### Calculated effective electron mass and mean nearest-neighbour distance of crystals that contain bismuth

Calculations with PBE in CP2K 2026.2 gave the effective electron mass and mean nearest-neighbour distance of the 13 crystals that contain bismuth in this table.

| crystal | structure | electron mass (mₑ) | mean nearest-neighbour distance (Å) |
|---|---|---|---|
| LaV2BiO8 | I-4m2 | 1.44 | 1.853 |
| YV2BiO8 | I-4 | 2.23 | 1.855 |
| AgMo2BiO8 | I-4 | 1.46 | 1.919 |
| AlBiO3 | R3c | 0.40 | 1.994 |
| Li2Pd4BiAsO8 | P4mm | 0.49 | 2.004 |
| LuAlBi2O6 | R3 | 1.08 | 2.023 |
| Sc2AlBiO6 | R3 | 0.90 | 2.025 |
| ScAlBi2O6 | R3 | 0.54 | 2.043 |
| GaBiO3 | I4/mcm | 0.24 | 2.100 |
| GaBiO3 | R32 | 0.44 | 2.116 |
| TaPb2BiO6 | R-3 | 0.68 | 2.164 |
| ScPb2BiO6 | Fm-3m | 0.45 | 2.265 |
| BiHS | P4/nmm | 0.16 | 2.607 |

The effective electron mass ranges from 0.16 mₑ for BiHS to 2.23 mₑ for YV2BiO8. As a tendency, the mean nearest-neighbour distance is smaller where the effective electron mass is larger. The tendency does not hold for TaPb2BiO6 against AlBiO3. With an effective electron mass of 0.68 mₑ against 0.40 mₑ, TaPb2BiO6 still has a mean nearest-neighbour distance of 2.164 Å, which is larger than the 1.994 Å of AlBiO3. Likewise, ScPb2BiO6 has a larger effective electron mass than GaBiO3 (I4/mcm), 0.45 mₑ compared with 0.24 mₑ, and still its mean nearest-neighbour distance is larger, 2.265 Å compared with 2.100 Å.